Lattice parameter c, effective electron mass and effective hole mass across crystals of space group P31m that contain carbon

Using VASP 6.6.1 with r2SCAN, the lattice parameter c, effective electron mass and effective hole mass were calculated for 6 crystals of space group P31m that contain carbon, and the results are collected below.

```json
[
  {"crystal": "Al2InSi3C3N3", "c (Å)": 5.16, "electron mass (mₑ)": 0.37, "hole mass (mₑ)": 0.77},
  {"crystal": "Si5SnC6", "c (Å)": 5.17, "electron mass (mₑ)": 0.38, "hole mass (mₑ)": 0.64},
  {"crystal": "Si6GeC5", "c (Å)": 5.28, "electron mass (mₑ)": 0.34, "hole mass (mₑ)": 0.52},
  {"crystal": "AlIn2Si3C3N3", "c (Å)": 5.32, "electron mass (mₑ)": 0.29, "hole mass (mₑ)": 0.51},
  {"crystal": "Si6SnC5", "c (Å)": 5.52, "electron mass (mₑ)": 0.47, "hole mass (mₑ)": 0.47},
  {"crystal": "GeSn6C5", "c (Å)": 6.05, "electron mass (mₑ)": 0.06, "hole mass (mₑ)": 0.15}
]
```

Ordering the table by lattice parameter c gives precisely the opposite sequence to ordering it by effective hole mass. The largest lattice parameter c in the table belongs to GeSn6C5 (6.05 Å). The smallest belongs to Al2InSi3C3N3 (5.16 Å).